## Crystals of three elements: volume per atom, effective hole mass and effective electron mass

Here we compare 17 crystals of three elements. For each one the table gives the volume per atom, effective hole mass and effective electron mass. The values come from RPBE calculations in SIESTA 5.4.2.

```
crystal,structure,volume per atom (Å³),hole mass (mₑ),electron mass (mₑ)
SnSiO4,C222_1,17.061,3.9,0.619
AlInO3,R3c,10.755,2.9,0.265
SiGeO4,C222_1,15.001,2.7,0.617
KTaO3,R-3,16.183,2.6,3.056
Al3InO6,R3,9.925,2.5,0.341
WSnO5,Pmn2_1,15.077,2.4,0.879
Hf2Sn3O10,R-3m,11.665,1.6,0.290
Zn2SiO4,spinel,10.273,1.2,0.292
YAlO3,cubic perovskite,10.436,0.8,0.479
AuBS2,I-42d,16.822,0.7,0.220
Be2HgS3,P6_3mc,18.270,0.6,0.222
Mg4TeSe3,R3m,30.238,0.5,0.197
Na3Li3P2,P3m1,20.436,0.5,0.161
AlGa5N6,Cm,11.906,0.4,0.175
NaSnP,P6_3mc,27.573,0.4,0.281
Na3Li3Sb2,P3m1,26.195,0.3,0.119
Al6As5P,P31m,23.709,0.3,0.192
```

Crystals with a larger effective hole mass mostly have a larger effective electron mass as well. YAlO3 has an effective hole mass of 0.8 mₑ and an effective electron mass of 0.479 mₑ. AlInO3 has a larger effective hole mass, 2.9 mₑ. Its effective electron mass, 0.265 mₑ, is nonetheless smaller. This pair goes against the trend. We see the same break with AuBS2 and NaSnP. For AuBS2, the effective hole mass is 0.7 mₑ and the effective electron mass is 0.220 mₑ. For NaSnP, the effective hole mass is 0.4 mₑ and the effective electron mass is 0.281 mₑ. So AuBS2 has the larger effective hole mass, yet its effective electron mass is smaller.